Table of maximum shift of a host atom, defect formation energy and density of states near the Fermi level for point defects in crystals that contain hafnium

Listed in this table are 11 point defects in crystals that contain hafnium, together with their maximum shift of a host atom, defect formation energy and density of states near the Fermi level. All values were calculated with r2SCAN using the unnamed code.

| crystal | crystal structure | defect | max. shift of a host atom (Å) | defect formation energy (eV) | DOS within 0.4 eV of the Fermi level (states/eV per atom) |
|---|---|---|---|---|---|
| Hf3Ge2 | P4/mbm | Hf interstitial, cell of 41 atoms | 0.740 | 6.4 | 0.467 |
| ZrHf4C5 | C2/m | Hf interstitial, cell of 31 atoms | 0.499 | 10.4 | 0.204 |
| HfNi2Si2 | I4/mmm | Hf-on-Ni antisite, cell of 25 atoms | 0.240 | 2.8 | 0.415 |
| ZrHf2TiC2N2 | P4/mmm | Hf vacancy, cell of 31 atoms | 0.157 | 6.5 | 0.239 |
| HfTaNbC3 | Imm2 | Hf vacancy, cell of 29 atoms | 0.127 | 5.7 | 0.243 |
| Hf4Co7Ge6 | Im-3m | Hf-on-Co antisite (6-fold site), cell of 34 atoms | 0.102 | 1.2 | 0.455 |
| Hf2TaNbC4 | C2/m | Hf vacancy (site 1 of 3), cell of 31 atoms | 0.085 | 6.5 | 0.212 |
| HfCr2 | P6_3/mmc | Cr vacancy (site 1 of 2), cell of 35 atoms | 0.074 | 3.6 | 0.905 |
| HfTi4N4 | I4/m | Ti-on-Hf antisite, cell of 36 atoms | 0.055 | -0.3 | 0.464 |
| YZrHf2 | Pmm2 | Hf-on-Zr antisite, cell of 32 atoms | 0.017 | 0.0 | 0.880 |
| HfNbC2 | P4/mmm | Nb-on-Hf antisite, cell of 32 atoms | 0.017 | 0.9 | 0.273 |

In general, a larger maximum shift of a host atom is accompanied by a higher defect formation energy, though the relation is not strict. An exception is found in the Hf-on-Ni antisite in HfNi2Si2 and the Hf vacancy in Hf2TaNbC4. The maximum shift of a host atom of the Hf-on-Ni antisite in HfNi2Si2 is larger (0.240 Å against 0.085 Å), but its defect formation energy, at 2.8 eV, is lower than that of the Hf vacancy in Hf2TaNbC4, at 6.5 eV.

The energies given here are for neutral defects and assume exchange of atoms with the pure elements.